## Work function and density of states near the Fermi level computed for a set of films with (001) faces

This table holds the work function and density of states near the Fermi level for 8 films with (001) faces. None of it is measured: the numbers were computed with PBEsol, using GPAW 26.7.0. The crystal structures were relaxed beforehand with LDA, not with the method used for these values.

<table>
<tr><th>crystal</th><th>crystal structure</th><th>film</th><th>work function (eV)</th><th>DOS within 0.2 eV of the Fermi level (states/eV per atom)</th></tr>
<tr><td>HfC(001)</td><td>rock salt</td><td>6.9 Å</td><td>3.95</td><td>0.2</td></tr>
<tr><td>ScSb(001)</td><td>rock salt</td><td>11.5 Å</td><td>4.33</td><td>0.2</td></tr>
<tr><td>CuS(001)</td><td>Cmcm</td><td>21.1 Å</td><td>3.76</td><td>0.2</td></tr>
<tr><td>Al5Cu(001)</td><td>–</td><td>13 Å, Al at the surface</td><td>4.19</td><td>0.4</td></tr>
<tr><td>ZrS(001)</td><td>P4/nmm</td><td>16.1 Å</td><td>3.47</td><td>0.6</td></tr>
<tr><td>TiSiGe(001)</td><td>C2/c</td><td>10.7 Å</td><td>3.94</td><td>0.6</td></tr>
<tr><td>VO2(001)</td><td>P4_2/mnm</td><td>6.8 Å</td><td>4.48</td><td>0.6</td></tr>
<tr><td>Nb2W3Mo2(001)</td><td>C2/m</td><td>14.0 Å</td><td>4.10</td><td>0.7</td></tr>
</table>

The largest work function belongs to VO2(001), with 4.48 eV, and the smallest work function to ZrS(001), with 3.47 eV. In this table, the density of states near the Fermi level and the work function show no clear relation to each other.